## Calculated outward shift of the neighbours and maximum shift of a host atom of germanium vacancies

This table covers 12 germanium vacancies. Their outward shift of the neighbours and maximum shift of a host atom were calculated with PBEsol using GPAW 26.7.0.

| crystal | crystal structure | defect | mean outward shift of neighbours (Å) | max. shift of a host atom (Å) |
|---|---|---|---|---|
| Si3Ge3N8 | C2 | Ge vacancy (site 1 of 2), cell of 27 atoms | 0.1 | 0.15 |
| Ge3SnTe2Se2 | Pm | Ge vacancy (next to 4 Se and 2 Te), cell of 31 atoms | 0.0 | 0.35 |
| HfTa2Ge6 | C222 | Ge vacancy (next to 5 Ge, 3 Hf and 2 Ta), cell of 35 atoms | 0.0 | 0.19 |
| Si5Ge | Pm | Ge vacancy (site 2 of 2), cell of 23 atoms | -0.1 | 0.33 |
| Si3Ge5 | P3m1 | Ge vacancy (site 4 of 5), cell of 31 atoms | -0.3 | 0.36 |
| SiGe6Sn | P3m1 | Ge vacancy (site 2 of 6), cell of 31 atoms | -0.3 | 0.36 |
| Ge | P6_3/mmc | Ge vacancy, cell of 35 atoms | -0.4 | 0.46 |
| Si2Ge | P3m1 | Ge vacancy (next to 4 Ge), cell of 47 atoms | -0.4 | 0.41 |
| SiGe7 | P-4m2 | Ge vacancy (site 1 of 4), cell of 31 atoms | -0.4 | 0.48 |
| Si5Ge3 | Amm2 | Ge vacancy (site 1 of 2), cell of 31 atoms | -0.4 | 0.43 |
| Ge5C | I-4m2 | Ge vacancy (site 2 of 3), cell of 29 atoms | -0.4 | 0.53 |
| SiGe4Sn3 | P3m1 | Ge vacancy (site 2 of 4), cell of 31 atoms | -0.5 | 1.78 |

The Ge vacancy in SiGe4Sn3 shows the largest maximum shift of a host atom in the table (1.78 Å), while the Ge vacancy in Si3Ge3N8 shows the smallest (0.15 Å). The outward shift of the neighbours and the maximum shift of a host atom mostly move in opposite directions in this table. Against the trend, the Ge vacancy in Ge3SnTe2Se2 combines a larger outward shift of the neighbours than the Ge vacancy in Si5Ge (0.0 Å versus -0.1 Å) with a larger maximum shift of a host atom (0.35 Å versus 0.33 Å). Split by whether they contain tin, the crystals give mean maximum shifts of a host atom of 0.83 Å for the 3 that do and 0.37 Å for the others.